Below are 12 crystals that contain iron with their net spin moments per atom, calculated with r2SCAN using VASP. The geometries used here had been relaxed with PBEsol first. The mean atomic mass comes straight from the formula, not from the calculations.

```
crystal	structure	net moment per atom (μB)	mean atomic mass (u)
MgFePb2O4	Pmmm	0.437	69.8
K3FeF6	Fm-3m	0.500	28.7
LaFeNi4	P-6m2	0.684	71.6
CaFeO2	P4/mmm	0.851	32.0
LaFe2SbO6	R32	0.882	46.8
MnFe2Ni9	Cmmm	1.327	57.9
TiFeCo2	Heusler	1.409	55.4
FeCoNiPt	Pmm2	1.484	92.1
FeCo2Ni	P2/m	1.740	58.1
Fe5Co4Ni	P4/mmm	2.272	57.4
Mn2Fe3Co3	R-3m	2.362	56.8
Fe7Co	P2/m	2.474	56.2
```

Knowing the mean atomic mass of a crystal in this table says little about its net spin moment per atom. The largest net spin moment per atom belongs to Fe7Co (2.474 μB), the smallest net spin moment per atom to MgFePb2O4 (0.437 μB). The mean atomic mass of TiFeCo2 (55.4 u) is close to that of Fe7Co (56.2 u). Their net spin moment per atom, however, differs clearly, at 1.409 μB against 2.474 μB.